For 10 crystals of three elements, the table gives the energy of the first bright exciton and refractive index at 589 nm with excitons. The values come from calculations with HSE06+BSE, carried out in VASP 6.6.1. The crystal structures had been relaxed beforehand with a different method, r2SCAN. The mean atomic mass is not a result of the calculations. It follows directly from the formula.

```
crystal                    first bright exciton (eV)  refractive index at 589 nm, with excitons  mean atomic mass (u)
RbZnF3 (cubic perovskite)                       6.79                                        1.6                  41.6
Ca3PbF8 (Pm-3m)                                 5.64                                        1.7                  40.0
MgSiO3 (Cmcm)                                   6.53                                        1.8                  20.1
CaPbF4 (P4/mmm)                                 4.91                                        1.8                  53.9
BaWO4 (I4_1/a)                                  4.65                                        1.9                  64.2
ZnTlF3 (cubic perovskite)                       4.58                                        2.0                  65.4
Sr6TiO8 (Fm-3m)                                 3.50                                        2.0                  46.8
Si5SnN8 (Pm)                                    4.19                                        2.1                  26.5
YAgO2 (R-3m)                                    3.86                                        2.4                  57.2
ScVO4 (I4_1/a)                                  3.47                                        2.4                  26.6
```

Where the refractive index at 589 nm with excitons is higher, the energy of the first bright exciton is usually lower. The tendency does not hold for Si5SnN8 and Sr6TiO8. Although the refractive index at 589 nm with excitons is higher for Si5SnN8, at 2.1 compared with 2.0, its energy of the first bright exciton of 4.19 eV is higher than the 3.50 eV of Sr6TiO8. Of the crystals in the table, 4 contain fluorine. Their energy of the first bright exciton averages 5.48 eV, against 4.37 eV for the others. Among these crystals, RbZnF3 reaches the highest energy of the first bright exciton. The crystal with the lowest energy of the first bright exciton is ScVO4.